# Table of maximum zone-centre phonon frequency without LO shift, entropy at 298 K and c-axis Drude plasma energy for crystals of space group I4/mmm

Here 8 crystals of space group I4/mmm are compared by their maximum zone-centre phonon frequency without LO shift, entropy at 298 K and c-axis Drude plasma energy, each value calculated with PBEsol as implemented in VASP.

| crystal | max. phonon at Γ, no LO shift (cm⁻¹) | entropy at 298 K (J/(K·mol of atoms)) | c-axis Drude plasma energy (eV) |
|---|---|---|---|
| HfCo2Si2 | 535.86 | 24.40 | 5.7 |
| TaSi2 | 350.06 | 24.28 | 4.9 |
| Al3Mo2 | 345.08 | 25.82 | 4.0 |
| LaNi2Si2 | 340.61 | 30.13 | 5.3 |
| CaFe2As2 | 333.85 | 28.37 | 3.8 |
| BaRu2As2 | 283.13 | 34.99 | 2.6 |
| LuAg2 | 142.20 | 44.13 | 4.6 |
| LuAu2 | 134.70 | 46.61 | 5.1 |

Reading down the column, HfCo2Si2 has the highest maximum zone-centre phonon frequency without LO shift, 535.86 cm⁻¹, and LuAu2 the lowest, 134.70 cm⁻¹. Next, set maximum zone-centre phonon frequency without LO shift against entropy at 298 K. On the whole, the crystals with a higher maximum zone-centre phonon frequency without LO shift are those with a lower entropy at 298 K. Compare HfCo2Si2 with TaSi2. With 535.86 cm⁻¹ against 350.06 cm⁻¹, HfCo2Si2 has the higher maximum zone-centre phonon frequency without LO shift, and still its entropy at 298 K is higher: 24.40 J/(K·mol of atoms) against 24.28 J/(K·mol of atoms). If only the 3 crystals that contain silicon are taken, the mean maximum zone-centre phonon frequency without LO shift is 408.84 cm⁻¹. Without them it is 247.79 cm⁻¹.